For 12 crystals of space group P-6m2, the table gives the density, maximum atomic spin moment and volume per atom as obtained from PBEsol calculations carried out with VASP.

```
crystal,density (g/cm³),max. spin moment of an atom (μB),volume per atom (Å³)
Mn2CoNiGe2,8.70,2.6,11.86
TaMn6Al3As3,7.73,1.9,13.50
MgNiO2,4.58,0.4,10.43
Eu2CuAgSb2,8.23,6.6,24.18
Fe6Si3GeSn2,7.25,1.1,13.93
Nb2CrN3,7.98,1.2,9.71
InCuO2,6.62,0.2,13.19
Sc2NiGeN4,4.83,0.0,11.92
CoPd,10.83,1.8,12.67
EuAl9CoPd,4.38,6.6,17.71
LaZnCo4,8.54,1.3,14.26
Mn2AlAs3,6.07,2.8,16.50
```

Knowing the maximum atomic spin moment of a crystal in this table tells us little about its density. Of the crystals listed, CoPd has the highest density, 10.83 g/cm³, and EuAl9CoPd the lowest, 4.38 g/cm³.